The following table contains elastic constant C11, formation energy and elastic constant C12 for 20 crystals that contain nitrogen. The values were calculated with UPET 0.3.1 at the PET-OMat-S level.

```
crystal     structure  C11 (GPa)  formation energy (eV/atom)  C12 (GPa)
Nb2VCN2        I4/mmm        484                     −0.8008        271
V5CN4            I4/m        475                     −0.9396        236
TaW2CN2          P3m1        628                     −0.4825        208
Hf2CrWN2         P4mm        435                     −1.1437        183
Si3N4          P6_3/m        400                     −1.1613        175
TiNbVN3          P3m1        434                     −1.2339        170
TiTa2Nb2N5        R3m        382                     −1.0899        165
V4CN3           Pm-3m        586                     −0.8950        161
Zr2Hf2NbN5       R-3m        411                     −1.6574        153
VN          rock salt        573                     −1.0387        138
Zr2HfCN2         P3m1        423                     −1.5666        129
Zr2Hf2N3          R3m        354                     −1.5660        118
ScAlN2           P3m1        248                     −1.4883        108
Hf4C3N          Pm-3m        523                     −1.2674        108
VFe2N3          P-3m1        354                     −0.2067         99
In4C3N          Pm-3m        231                      1.1809         89
Au4BrN          P-43m         54                      0.4911         59
Ga3P2N           P3m1        155                     −0.2423         52
MgZn3C4N8        R-3m        126                     −0.2391         49
Cu6Br3N         Fm-3m         74                      0.2033         45
```

The highest elastic constant C11 in the table is found for TaW2CN2 (628 GPa), the lowest for Au4BrN (54 GPa). Where the elastic constant C12 is higher, the elastic constant C11 is, as a rule, higher too. This tendency is not followed by Si3N4 and Hf4C3N. Although Si3N4 has the higher elastic constant C12 (175 GPa against 108 GPa), its elastic constant C11 is lower (400 GPa against 523 GPa).